Band gap and lattice parameter a across crystals of space group P3m1 that contain selenium

The table lists the band gap and lattice parameter a of 11 crystals of space group P3m1 that contain selenium, which we calculate with PBEsol in GPAW 26.7.0.

| crystal | band gap (eV) | a (Å) |
|---|---|---|
| TiMoSeS | 0.000 | 3.26 |
| Cd6TeSe4S | 0.000 | 4.31 |
| TiWSeS | 0.000 | 3.24 |
| ScAuSe2 | 0.000 | 4.28 |
| MgHg5Te3Se3 | 0.000 | 4.46 |
| Zn3Cd3Te5Se | 0.281 | 4.36 |
| Zn3TeSeS | 0.377 | 4.02 |
| BaTiSe3 | 0.484 | 4.52 |
| MgZn8CdSe10 | 0.957 | 4.02 |
| Mg2Cd2SeS3 | 1.734 | 4.12 |
| ZnBeSe2 | 2.195 | 3.80 |

- Of all crystals listed, BaTiSe3 shows the largest lattice parameter a, at 4.52 Å, while TiWSeS shows the smallest, at 3.24 Å.
- Across the table, the band gap does not follow the lattice parameter a in any clear way.
- The mean lattice parameter a is 3.67 Å among the 3 crystals that contain titanium and 4.17 Å among the others.